**The maximum shift of a host atom and outward shift of the neighbours of point defects in crystals that contain sulfur**

We calculate the maximum shift of a host atom and outward shift of the neighbours of 16 point defects in crystals that contain sulfur with Stillinger-Weber, using LAMMPS, and collect the values in the table below.

```
crystal	crystal structure	defect	max. shift of a host atom (Å)	mean outward shift of neighbours (Å)
Hg6Te5S	P3m1	Te-on-Hg antisite (site 3 of 6), cell of 36 atoms	0.2	0.124
ZnCd3Se3S	R3m	Cd vacancy, cell of 31 atoms	0.5	-0.324
Zn7Te4S3	Imm2	S vacancy (site 2 of 2), cell of 27 atoms	0.1	0.092
WMo2S6	–	Mo-on-W antisite, sheet, cell of 36 atoms	0.0	-0.005
Zn2Cd2SeS3	P3m1	Cd vacancy (next to 1 S and 3 Se), cell of 31 atoms	0.4	-0.232
Zn6Te3Se2S	Pm	Zn vacancy (site 3 of 6), cell of 23 atoms	0.4	-0.219
Zn2CdHgS4	Cm	S vacancy (next to 3 Cd and 1 Zn), +1% biaxial strain in the (10-10) plane, cell of 31 atoms	0.1	-0.020
Cd7Se2S5	R3m	Se-on-S antisite (site 1 of 5), cell of 42 atoms	0.1	0.057
Zn5SeS4	I-4	Zn vacancy (next to 3 S and 1 Se), cell of 29 atoms	0.4	-0.372
Zn6SeS5	P3m1	Zn vacancy (site 5 of 6), cell of 35 atoms	0.3	-0.213
Zn2SeS	P3m1	Zn vacancy (next to 1 S and 3 Se), −3% biaxial strain in the (0001) plane, cell of 35 atoms	0.3	-0.195
Cd3TeS2	P3m1	Te vacancy, −3% biaxial strain in the (0001) plane, cell of 23 atoms	0.5	-0.335
Cd4TeSeS2	Pm	Se-on-Te antisite, cell of 32 atoms	0.1	-0.115
ZnS	zinc blende	Zn vacancy, cell of 31 atoms	0.3	-0.324
ZnCd3S4	P3m1	Cd vacancy (site 2 of 3), cell of 31 atoms	0.0	-0.028
Hg2TeS	P6_3mc	Hg vacancy (next to 1 S and 3 Te), cell of 31 atoms	0.5	-0.315
```

The outward shift of the neighbours ranges from -0.372 Å for the Zn vacancy in Zn5SeS4 to 0.124 Å for the Te-on-Hg antisite in Hg6Te5S. Where the outward shift of the neighbours is larger, the maximum shift of a host atom is mostly smaller. The tendency does not hold for the Te-on-Hg antisite in Hg6Te5S and the Cd vacancy in ZnCd3S4. With 0.124 Å against -0.028 Å, the Te-on-Hg antisite in Hg6Te5S has the larger outward shift of the neighbours, yet its maximum shift of a host atom is larger: 0.2 Å against 0.0 Å.